**Calculated elastic constant C44 and shear modulus of crystals of space group R3m**

For 15 crystals of space group R3m, the elastic constant C44 and shear modulus were calculated with PET-OMAD-S using UPET 0.3.1, and the results are given below.

```
crystal       C44 (GPa)  shear modulus (GPa)
Si7PbC8             112                141.5
Si3Sn2C5             95                117.8
Ta4B3                46                 72.1
Ta2Nb2C3             26                 63.2
Al5B2As7             37                 41.4
Si9Sn5               28                 30.6
Al2GaIn2As5          26                 29.9
Ga4In3As7            26                 29.6
Li4Al2CdPd           24                 28.9
Si5Pb3               21                 25.2
Sn2Pb5Se2S5          45                 24.5
SnPbSeS              45                 24.4
HfCdAu2Sn2           22                 23.7
SiSn9                16                 18.1
Zn2Hg3Te3Se2         14                 15.3
```

Of all entries, Si7PbC8 has the highest shear modulus, at 141.5 GPa, and Zn2Hg3Te3Se2 the lowest, at 15.3 GPa. For most crystals in the table, a higher elastic constant C44 is accompanied by a higher shear modulus. An exception to this tendency is Sn2Pb5Se2S5: its elastic constant C44 is higher than that of Ta2Nb2C3 (45 GPa against 26 GPa), yet its shear modulus is lower (24.5 GPa against 63.2 GPa). When the table is divided into the 3 crystals that contain carbon and the rest, mean values of the shear modulus of 107.5 GPa and 30.3 GPa are found.